## Elastic constant C44, elastic constant C12 and formation energy of crystals of space group I-42d

Calculated elastic constant C44, elastic constant C12 and formation energy for 8 crystals of space group I-42d follow. Method: PBEsol, program: GPAW.

```
crystal  C44 (GPa)  C12 (GPa)  formation energy (eV/atom)
CdGeP2          50         57                      −0.103
MgGeN2         133        104                      −0.647
SrSiAs2         18         48                      −0.606
AlCuSe2         40         60                      −0.601
GaAgTe2         25         43                      −0.235
ZnSnAs2         43         48                      −0.150
ZnGeAs2         52         51                      −0.128
MgSiAs2         41         46                      −0.285
```

Of all entries, CdGeP2 shows the highest formation energy (−0.103 eV/atom) and MgGeN2 the lowest (−0.647 eV/atom). Formation energy and elastic constant C44 show no clear relation in this table.